### Crystals with the rock-salt structure: volume per atom and density

The table below gives the volume per atom and density of 16 crystals with the rock-salt structure, calculated with PBE in VASP 6.6.1. The mean atomic mass follows from the formula of each crystal and was not calculated.

```
crystal,mean atomic mass (u),volume per atom (Å³),density (g/cm³)
TaPb,194.07,24.0,13.45
HgW,192.22,20.9,15.30
InHg,157.70,29.2,8.97
SiPb,117.64,25.1,7.77
TiTa,114.41,19.3,9.82
SbBr,100.83,31.3,5.35
TmS,100.50,21.7,7.70
BeOs,99.62,11.5,14.34
HfC,95.25,12.5,12.61
CuI,95.22,23.7,6.68
RhGe,87.77,16.2,8.97
MgTe,75.95,26.7,4.73
NbN,53.46,10.8,8.23
NbC,52.46,11.3,7.70
VBe,29.98,11.7,4.27
KC,25.55,26.9,1.58
```

As a rule, the crystals with a higher density also have a higher mean atomic mass, though the rule is not strict. HfC and SiPb run against this: HfC has the higher density (12.61 g/cm³ against 7.77 g/cm³), yet its mean atomic mass is lower (95.25 u against 117.64 u). Why is SiPb less dense than HfC when its atoms are heavier? Its atoms occupy more space (25.1 Å³ against 12.5 Å³ per atom). With density given by mean atomic mass over volume per atom, this difference in volume decides the comparison. Here is a further case. Compare RhGe, whose density is 8.97 g/cm³, with SbBr, whose density is 5.35 g/cm³. Although RhGe has the higher density, its mean atomic mass of 87.77 u is lower than the 100.83 u found for SbBr. SbBr is less dense than RhGe even though its atoms are heavier. The reason is that they take up more room, with a volume per atom of 31.3 Å³ against 16.2 Å³. Density is mean atomic mass over volume per atom, so the extra volume more than offsets the extra mass.